Results for crystals of four elements: maximum zone-centre phonon frequency without LO shift and elastic constant C13

For each of 15 crystals of four elements, we calculated the maximum zone-centre phonon frequency without LO shift and elastic constant C13 with MACE-MPA-0+D3(BJ), using MACE, and the results are collected in the table below.

| crystal | structure | max. phonon at Γ, no LO shift (cm⁻¹) | C13 (GPa) |
|---|---|---|---|
| ScAlGa2N4 | P-42m | 696.1 | 140.57 |
| YNbSi2O8 | I-4m2 | 1013.9 | 129.00 |
| La2AlGaO6 | R-3 | 712.8 | 105.89 |
| KScTi2O6 | P4/mmm | 879.8 | 102.96 |
| GdAl2GaO6 | R3 | 728.4 | 100.90 |
| Li2SnTeO6 | R3 | 730.1 | 95.76 |
| Sc2CdSnO6 | P-6m2 | 623.8 | 91.04 |
| Y2Sc2AlN5 | R-3m | 644.2 | 88.10 |
| Li2MgTa2O7 | I4/mmm | 857.7 | 70.49 |
| Ga3B2SbAs4 | R3m | 481.5 | 63.27 |
| Si3Ge6SnPb2 | P31m | 318.1 | 37.93 |
| InCdSbS | R3m | 268.6 | 32.49 |
| Mg2ZnTe2S | P3m1 | 357.2 | 26.66 |
| Hf3PtSe5S3 | P3m1 | 309.9 | 16.69 |
| GaInTeSe | P-6m2 | 259.1 | 13.66 |

The elastic constant C13 is highest for ScAlGa2N4 (140.57 GPa) and lowest for GaInTeSe (13.66 GPa). Crystals with a higher maximum zone-centre phonon frequency without LO shift tend to have a higher elastic constant C13 as well, although the trend is not strict.

Not every pair follows this pattern. Compare Li2MgTa2O7 and ScAlGa2N4: Li2MgTa2O7 has the higher maximum zone-centre phonon frequency without LO shift, 857.7 cm⁻¹ to 696.1 cm⁻¹, and still its elastic constant C13, 70.49 GPa, is lower than the 140.57 GPa of ScAlGa2N4. It helps to split the table in two. Of the crystals, 3 contain sulfur, and their mean elastic constant C13 is 25.28 GPa, whereas the other crystals have a mean of 86.63 GPa.